For 9 crystals that contain carbon, the table gives the minimum direct gaps. These are calculated values, obtained with SCAN in VASP 6.6.1. The crystal structures were relaxed beforehand with LDA, a different method from the one used for the values here. The mean atomic mass column is derived from the formula and is not a computed property.

\begin{tabular}{lrrr}
\hline
crystal & structure & minimum direct gap (eV) & mean atomic mass (u) \\
\hline
SiC & R-3m & 2.1 & 20.05 \\
Al4C3 & R-3m & 2.3 & 20.57 \\
SiC & R3m & 3.6 & 20.05 \\
SiC & wurtzite & 4.5 & 20.05 \\
BaCO3 & P6\_3/mmc & 4.7 & 39.47 \\
BaCO3 & R32 & 4.8 & 39.47 \\
BaCO3 & C2/m & 4.8 & 39.47 \\
BaCO3 & Pnma & 4.9 & 39.47 \\
Si2CO6 & C222 & 6.7 & 18.24 \\
\hline
\end{tabular}

The minimum direct gap spans a range from 2.1 eV for SiC (R-3m) up to 6.7 eV for Si2CO6, which mark the smallest and largest values in the set. The mean atomic mass does not appear to depend in any clear way on the minimum direct gap for these crystals.